Using FLEUR with PBEsol, we obtained the band gaps of 16 crystals of space group I4/mmm that contain oxygen, listed below. We used structures previously relaxed at the PBE level. The mean atomic mass is not a calculated result but follows directly from the formula.

```
crystal    band gap (eV)  mean atomic mass (u)
Bi2TeO2            0.000                   116
Bi2SeO2            0.324                   106
Cs2HgO2            2.033                   100
Gd2TeO2            1.056                    95
Sr4Sb2O            0.961                    87
Ba2HfO4            3.358                    74
Sr4As2O            1.158                    74
LiAuO              0.939                    73
Gd2CuO4            0.000                    63
Sr2IrO4            0.000                    62
Sr4P2O             1.163                    61
Zr2HfO6            3.272                    51
LiAgO              1.096                    44
SrCaCu2O4          0.000                    40
Ca4ZnO5            2.390                    31
CaSc2CO2           0.578                    29
```

We find no clear connection between the band gap and the mean atomic mass in this set. In the series Sr4P2O 1.163 eV, Sr4As2O 1.158 eV, Sr4Sb2O 0.961 eV, only one element changes, moving down its group, and the band gap decreases every time.